### Films that contain magnesium: minimum direct gap, electron affinity and ionisation energy

The table below lists minimum direct gap, electron affinity and ionisation energy for 12 films that contain magnesium, all calculated with LAK in VASP. The crystal structures had been relaxed with PBEsol before these calculations.

```
crystal           crystal structure                   film  minimum direct gap (eV)  electron affinity (eV)  ionisation energy (eV)
MgSnN2(11-20)                  P3m1                  3.4 Å                     1.71                    4.17                   5.770
NaMgAs(100)                  P4/nmm                 10.9 Å                     1.45                    3.07                   4.387
CaMgTe2(11-20)                 P3m1                 11.8 Å                     3.00                    2.52                   5.520
MgV2O6(110)                    C2/m                  6.5 Å                     3.00                    4.89                   7.892
Mg3P2(11-20)                  P-3m1                 12.4 Å                     1.65                    2.91                   4.554
Mg2AsCl(11-20)                  R3m                  4.4 Å                     2.28                    3.54                   5.579
Mg2TeS(11-20)                     –  9 Å, S at the surface                     3.55                    2.85                   6.397
MgPbO2(100)                  P4/nmm                  8.0 Å                     2.14                    2.91                   5.045
MgO(10-10)                 wurtzite                  5.7 Å                     3.50                    2.52                   5.894
MgGeN2(11-20)                  P3m1                  9.6 Å                     1.39                    3.71                   5.092
MgTe(10-10)                wurtzite                  7.9 Å                     3.21                    2.92                   6.130
Mg2ZnCdS4(11-20)               R-3m                  7.4 Å                     1.67                    3.91                   5.575
```

By and large, the ionisation energy is higher for crystals whose minimum direct gap is larger. Against the tendency, CaMgTe2(11-20) and MgSnN2(11-20) stand the other way round in ionisation energy: CaMgTe2(11-20) has the larger minimum direct gap (3.00 eV vs. 1.71 eV), but an ionisation energy of 5.520 eV, which is lower than 5.770 eV.